Calculated band gap, electron affinity and ionisation energy of films with (11-20) faces that contain germanium

For 12 films with (11-20) faces that contain germanium, the table gives band gap, electron affinity and ionisation energy. The values come from HSE06 calculations that I run in VASP. Before these calculations, PBEsol serves to relax the crystal structures.

\begin{tabular}{lrrrrr}
\hline
crystal & crystal structure & film & band gap (eV) & electron affinity (eV) & ionisation energy (eV) \\
\hline
Ge4SnTe4Se(11-20) & R3m & 8.4 Å & 0.97 & 3.9 & 4.86 \\
GeSnTeSe(11-20) & R3m & 8.3 Å & 0.99 & 3.9 & 4.86 \\
GeTe(11-20) & R3m & 10.4 Å & 0.77 & 4.1 & 4.87 \\
Ge3TeSeS(11-20) & P3m1 & 5.9 Å & 0.86 & 4.0 & 4.87 \\
GeSnTeS(11-20) & R3m & 8.2 Å & 1.10 & 3.8 & 4.90 \\
Ge2SnSe3(11-20) & P3m1 & 8.0 Å & 1.15 & 3.9 & 5.05 \\
SiGe(11-20) & P3m1 & 5.9 Å, H-capped & 2.19 & 3.0 & 5.16 \\
Ge2SnS3(11-20) & P3m1 & 3.8 Å & 1.68 & 3.6 & 5.27 \\
Ge4SnTe2S3(11-20) & R3m & 4.0 Å & 1.64 & 3.7 & 5.30 \\
Ge(11-20) & P6\_3/mmc & 6.0 Å, H-capped & 2.66 & 2.7 & 5.40 \\
MgGeN2(11-20) & P3m1 & 8.0 Å & 1.97 & 3.7 & 5.71 \\
Si3Ge(11-20) & P3m1 & 3.9 Å, H-capped & 3.73 & 2.3 & 6.06 \\
\hline
\end{tabular}

As a rule, though not a strict one, a crystal with a higher ionisation energy also has a larger band gap. Compare GeTe(11-20) with Ge4SnTe4Se(11-20). The ionisation energy is 4.87 eV for GeTe(11-20) and 4.86 eV for Ge4SnTe4Se(11-20). The band gap is 0.77 eV and 0.97 eV. So GeTe(11-20) has the higher ionisation energy and yet the smaller band gap. Averaged over the crystals that contain tellurium, 6 in all, the ionisation energy is 4.94 eV. For the rest it is 5.44 eV.